Listed here are 13 crystals that contain aluminium and their formation energy, density, volume per atom and band gap, each value calculated by CP2K 2026.2 with LDA.

```
crystal	formation energy (eV/atom)	density (g/cm³)	volume per atom (Å³)	band gap (eV)
Al3InO6 (R3)	-2.94	5.2	9.239	3.729
ZnAl2GeO6 (P-6m2)	-2.26	4.8	10.024	0.000
AlGaNi12Si2 (I4/mmm)	-0.46	8.6	10.328	0.000
Sc8AlInN10 (P2/m)	-2.05	4.9	10.772	0.252
Al3SbAsN (P3m1)	-0.31	4.1	19.527	0.000
Al6AsP5 (Cm)	-0.61	2.7	20.367	1.427
Al2Ga3InP6 (P3m1)	-0.44	3.8	20.635	1.060
Al4As3P (Pm)	-0.25	3.4	22.454	0.192
Al4SbAs2P (P3m1)	-0.41	3.7	23.142	0.584
AlInSe2 (I4/mcm)	-0.21	5.3	23.459	0.000
Al2Cd2Se5 (P-3m1)	-0.65	5.3	23.613	0.296
Al2In2As3P (Amm2)	-0.36	4.6	24.131	0.862
AlGaIn2Sb2As2 (Pmm2)	-0.19	5.4	27.742	0.000
```

A larger volume per atom generally goes with a higher formation energy here, though not in every case. Al2Cd2Se5 and Al3SbAsN go against this: Al2Cd2Se5 has the larger volume per atom (23.613 Å³ against 19.527 Å³) but the lower formation energy (-0.65 eV/atom against -0.31 eV/atom). Formation energy is highest for AlGaIn2Sb2As2 (-0.19 eV/atom) and lowest for Al3InO6 (-2.94 eV/atom). Band gaps calculated with LDA usually come out smaller than measured. Densities from LDA are usually slightly too high, because its volumes are slightly smaller than measured.